## Crystals that contain calcium: formation energy and band gap

Calculated with PBE+D3 in CP2K 2026.2, the formation energy and band gap of 15 crystals that contain calcium are collected in the table below. The column of mean atomic mass needs no calculation, since it follows from the formula.

```
crystal              mean atomic mass (u)  formation energy (eV/atom)  band gap (eV)
SrCa3 (P6_3/mmc)                     52.0                        0.02            0.0
Ca2ZnGe (Fmmm)                       54.5                       -0.46            0.0
CaZn2 (Imma)                         56.9                       -0.27            0.0
Ca2ZnBi2 (Ibam)                     112.7                       -0.65            0.0
Ca4SnAs (I4mm)                       59.0                       -0.74            0.0
Ca2InGe (Fmmm)                       66.9                       -0.58            0.0
BaCa2Sb2 (Cmc2_1)                    92.2                       -1.08            0.3
CaSn2PbO6 (I-42m)                    58.1                       -1.73            1.1
Ca2Mg2As2IBr (Pmm2)                  60.7                       -1.05            1.1
Ca4SbBr2N (I-4m2)                    57.0                       -1.42            1.5
CaSe (rock salt)                     59.5                       -2.09            2.2
Cs2CaZnBr6 (Fm-3m)                   85.1                       -1.90            2.4
Ca4B3SbO10 (Cm)                      26.4                       -2.66            2.7
CaMg3O4 (Pm-3m)                      22.1                       -2.66            3.2
CaCl2 (fluorite)                     37.0                       -2.55            4.9
```

Of the entries, 3 contain oxygen, and their mean formation energy is -2.35 eV/atom, compared with -1.06 eV/atom for the remaining crystals. The band gap and the formation energy tend to move in opposite directions: crystals with a larger band gap mostly show a lower formation energy. With a band gap of 4.9 eV, CaCl2 exceeds Ca4B3SbO10 (2.7 eV) in this respect, yet the formation energy of CaCl2, -2.55 eV/atom, is higher than that of Ca4B3SbO10, -2.66 eV/atom.